# Volume per atom and density of crystals that contain palladium from calculation

We calculate the volume per atom and density of 11 crystals that contain palladium with PET-MAD-S 1.6, using UPET 0.3.1, and collect the results in the table below. Note the difference in origin: the calculations give the other values, while the formula gives the mean atomic mass.

| crystal | volume per atom (Å³) | mean atomic mass (u) | density (g/cm³) |
|---|---|---|---|
| CdPd2 (cubic Laves) | 17.16 | 108 | 10.494 |
| Cu3Pd (P4/mmm) | 12.37 | 74 | 9.967 |
| Pd3Bi2Se2 (C2/m) | 22.38 | 128 | 9.488 |
| Pd3PtSi4 (Pm) | 14.83 | 78 | 8.772 |
| LaPdRuSn2 (I-4m2) | 22.55 | 117 | 8.598 |
| NiPdSi2 (P4mm) | 12.84 | 55 | 7.154 |
| Pd2BrN (P4_2) | 20.20 | 77 | 6.305 |
| PdF2 (P4_2/mnm) | 13.43 | 48 | 5.953 |
| ZrTi2PdSi4 (Pm) | 15.78 | 51 | 5.337 |
| Rb4PdPtCl8 (I4/mmm) | 32.20 | 66 | 3.414 |
| Rb2PdCl4 (P4/mmm) | 32.38 | 60 | 3.071 |

Of all entries, CdPd2 shows the highest density (10.494 g/cm³) and Rb2PdCl4 the lowest (3.071 g/cm³). You can see a tendency for the density to be higher where the mean atomic mass is higher. LaPdRuSn2 does not fit this tendency: its mean atomic mass is higher than that of Cu3Pd (117 u against 74 u), yet its density is lower, 8.598 g/cm³ against 9.967 g/cm³. Why is LaPdRuSn2 less dense than Cu3Pd when its atoms weigh more? Its atoms occupy 22.55 Å³ each, while those of Cu3Pd occupy 12.37 Å³, and this more than makes up for the extra mass.